# Films that contain sulfur compared by electron affinity, ionisation energy and band gap

The following table gives calculated electron affinity, ionisation energy and band gap for 10 films that contain sulfur. The calculations used PBE and were carried out in GPAW. Before these calculations, all structures had been relaxed with PBEsol.

```
crystal	crystal structure	film	electron affinity (eV)	ionisation energy (eV)	band gap (eV)
VBS4(100)	I-4	5.1 Å	5.396	5.867	0.47
Hg3SeS2(100)	I-4m2	6.3 Å	4.550	5.351	0.80
KBiS2(110)	P4/mmm	17.8 Å	4.165	4.318	0.15
Zn5Si5C5S3O2(11-20)	–	8 Å, O at the surface	3.958	4.494	0.54
GeSnSeS(110)	Pmc2_1	11.7 Å	3.909	4.752	0.84
ZnS(10-10)	wurtzite	13.1 Å	3.640	5.955	2.32
SnPbSeS(11-20)	R3m	8.4 Å	3.517	4.449	0.93
Si3SO5(110)	–	11 Å, S at the surface	3.426	6.761	3.33
Al6SeC3S2(10-10)	–	10 Å, Al at the surface	3.155	4.724	1.57
Pb2SeS(11-20)	P3m1	7.6 Å	2.819	4.439	1.62
```

The band gap spans a range from 0.15 eV for KBiS2(110) up to 3.33 eV for Si3SO5(110). The table shows an inverse tendency between electron affinity and band gap. A larger electron affinity mostly comes with a smaller band gap. A counterexample: ZnS(10-10) (electron affinity 3.640 eV, band gap 2.32 eV) and Al6SeC3S2(10-10) (electron affinity 3.155 eV, band gap 1.57 eV). The electron affinity of ZnS(10-10) is larger, yet its band gap is larger. A second exception is Si3SO5(110), which has a larger electron affinity than Pb2SeS(11-20) (3.426 eV against 2.819 eV), yet its band gap is larger than that of Pb2SeS(11-20) (3.33 eV against 1.62 eV).